## Minimum direct gap and effective electron mass of crystals of three elements from calculation

Using VASP 6.6.1 with LAK, we calculated the minimum direct gap and effective electron mass of 14 crystals of three elements, and the results are collected in the table. All crystal structures had been relaxed with r2SCAN before these calculations.

```
crystal            minimum direct gap (eV)  electron mass (mₑ)
SiGe4Sn (I-4m2)                      0.556                0.05
SiGeSn2 (P-4m2)                      0.679                0.12
Y5GaN6 (Amm2)                        1.306                0.35
Al8As5P3 (P2)                        2.183                0.33
CsCuCl2 (P4/nmm)                     2.277                0.34
Li3AgSe2 (R-3m)                      2.313                0.49
Sr3Ga2O6 (I4/mmm)                    2.714                0.40
Zr2GeO6 (P-3m1)                      2.940                1.38
Sr2OF2 (Cmmm)                        3.348                0.55
HfSn3O8 (C222)                       3.416                0.34
SnSiO4 (P-6m2)                       3.638                0.57
ScTaO4 (I4_1md)                      4.151                0.97
HfGeO4 (P-6m2)                       4.747                0.63
AlPO4 (P3_121)                       6.461                0.50
```

Sorting by effective electron mass shows a tendency: the larger the effective electron mass, the larger the minimum direct gap, with some departures. For Zr2GeO6 (effective electron mass 1.38 mₑ, minimum direct gap 2.940 eV) and AlPO4 (effective electron mass 0.50 mₑ, minimum direct gap 6.461 eV), the tendency fails: the larger effective electron mass belongs to Zr2GeO6, yet its minimum direct gap is smaller. The comparison of Li3AgSe2 with HfSn3O8 runs against the tendency too: effective electron mass is 0.49 mₑ for Li3AgSe2 and 0.34 mₑ for HfSn3O8, so Li3AgSe2 has the larger effective electron mass, but minimum direct gap is 2.313 eV for Li3AgSe2 and 3.416 eV for HfSn3O8, which makes it smaller for Li3AgSe2. The 8 crystals that contain oxygen have a mean effective electron mass of 0.67 mₑ, the others one of 0.28 mₑ. At 1.38 mₑ, the effective electron mass of Zr2GeO6 is the largest listed. SiGe4Sn sits at the other end with 0.05 mₑ.